### Calculated surface energy and mean nearest-neighbour distance of films that contain nickel

Here we look at 13 films that contain nickel. For each one, the surface energy and mean nearest-neighbour distance were calculated with PET-OMat-S, using UPET.

```
crystal        crystal structure    film  surface energy (J/m²)  mean nearest-neighbour distance (Å)
NiSiGe(110)         half-Heusler   4.0 Å                    1.0                               2.3422
Al5Ni2(100)                 C2/m   8.9 Å                    1.1                               2.4531
Ni3Sb(100)                  Pmmn   4.3 Å                    1.2                               2.5229
InNi3(111)            Cu3Au type   6.5 Å                    1.3                               2.5528
CoNi3Pt2(100)               C2/m  12.8 Å                    1.4                               2.5322
NiPtGe2(010)              Pmc2_1  11.9 Å                    1.4                               2.4198
TiNiO3(0001)                 R-3  18.1 Å                    1.7                               1.8903
FeNi(001)                   Pmma  17.2 Å                    2.1                               2.4724
CoNiCu(100)                 Imm2   4.9 Å                    2.2                               2.3856
Fe2NiCu(110)              P4/mmm   5.4 Å                    2.2                               2.4656
FeNiPt(11-20)               P3m1   6.6 Å                    2.2                               2.4613
CoNiPt(010)                 Imm2   7.3 Å                    2.3                               2.5114
FeCo4Ni4(001)             I4/mmm   3.5 Å                    2.4                               2.3862
```

The highest surface energy in this table is that of FeCo4Ni4(001), 2.4 J/m², while the lowest is that of NiSiGe(110), 1.0 J/m². For these crystals, the mean nearest-neighbour distance and the surface energy do not appear to be related in any clear way. The 4 crystals that contain iron have a mean surface energy of 2.2 J/m², while the rest have a mean of 1.5 J/m². The mean nearest-neighbour distance of Al5Ni2(100) is 2.4531 Å, very close to the 2.4724 Å of FeNi(001). Their surface energy, on the other hand, is quite different, at 1.1 J/m² and 2.1 J/m².